This table collects calculated values of change in volume per atom, distance to the site's neighbours and density of states near the Fermi level for 10 point defects in crystals that contain silicon. The calculations used PBEsol as implemented in VASP 6.6.1.

| crystal | crystal structure | defect | change in volume (%) | mean distance to neighbours (Å) | DOS within 0.4 eV of the Fermi level (states/eV per atom) |
|---|---|---|---|---|---|
| NbSi2 | P6_222 | 16.7% V | −2.0 | 2.65 | 0.34 |
| Ti3SiC2 | P6_3/mmc | 25% N | −1.5 | 2.10 | 0.34 |
| PtSi | Pnma | 12.5% Pd | −0.3 | 2.65 | 0.24 |
| WSi2 | I4/mmm | Ti-doped, cell of 27 atoms | 0.3 | 2.61 | 0.21 |
| TaNbSi2 | Pmm2 | 6.25% As | 0.5 | 2.88 | 0.44 |
| Pt3IrSi4 | Pm | 16.7% Ag | 1.1 | 2.68 | 0.24 |
| TaWSi3Ge | Amm2 | Sn-doped, cell of 36 atoms | 1.8 | 2.76 | 0.27 |
| LaIrSi3 | I4mm | 16.7% Al | 1.8 | 2.62 | 0.32 |
| Pd2SiGe | Pmn2_1 | 25% Sb, −3% biaxial strain in the (010) plane | 3.2 | 2.77 | 0.29 |
| NiSi | P2_13 | 12.5% Au | 6.2 | 2.60 | 0.41 |

No clear trend links the distance to the site's neighbours to the change in volume per atom here. At 6.2 %, the change in volume per atom of NiSi with 12.5% Au is the largest in the table. At the other end stands NbSi2 with 16.7% V, with −2.0 %.